The following table gives 14 crystals of three elements together with their extinction coefficient at 193 nm, refractive index at 589 nm and band gap, as obtained from mBJ calculations run in VASP 6.6.1. Keep in mind that a different method, HSE06, was used to relax the crystal structures before these calculations were done. Unlike the other columns, the mean atomic mass needs no calculation of this kind, since it is fixed by the formula.

```
crystal          structure  mean atomic mass (u)  extinction coefficient at 193 nm  refractive index at 589 nm  band gap (eV)
LaAlO3    cubic perovskite                    43                              0.38                       2.084            4.2
Mg3ZnS4              P-43m                    33                              0.73                       1.986            4.5
GeCO4                  I-4                    25                              0.00                       1.565            7.5
BeGeP2               I-42d                    36                              2.93                       3.200            1.7
LaInO3    cubic perovskite                    60                              1.46                       2.283            1.8
PbTiO3                P4mm                    61                              1.34                       2.350            2.6
CaHF          half-Heusler                    20                              0.00                       1.502            7.1
GeSnO3    cubic perovskite                    48                              1.95                       2.480            2.8
SrSnO3              I4/mcm                    51                              0.22                       1.841            3.5
TiSnO3                P4mm                    43                              1.51                       2.544            1.6
HfGeO3    cubic perovskite                    60                              1.44                       2.667            2.4
ZnSiN2              Pna2_1                    30                              0.30                       2.061            4.4
Mg3ZnSe4             P-43m                    57                              1.62                       2.160            3.5
CaHF                P4/nmm                    20                              0.07                       1.515            5.7
```

Averaged over the 4 crystals that contain germanium, the extinction coefficient at 193 nm is 1.58. For the remaining crystals the average is 0.76. The extinction coefficient at 193 nm follows the refractive index at 589 nm fairly well here. In most pairs of crystals, the one with the higher refractive index at 589 nm also has the higher extinction coefficient at 193 nm. One exception is worth pointing out: HfGeO3 has a higher refractive index at 589 nm than Mg3ZnSe4 (2.667 against 2.160), but its extinction coefficient at 193 nm is lower, 1.44 compared with 1.62.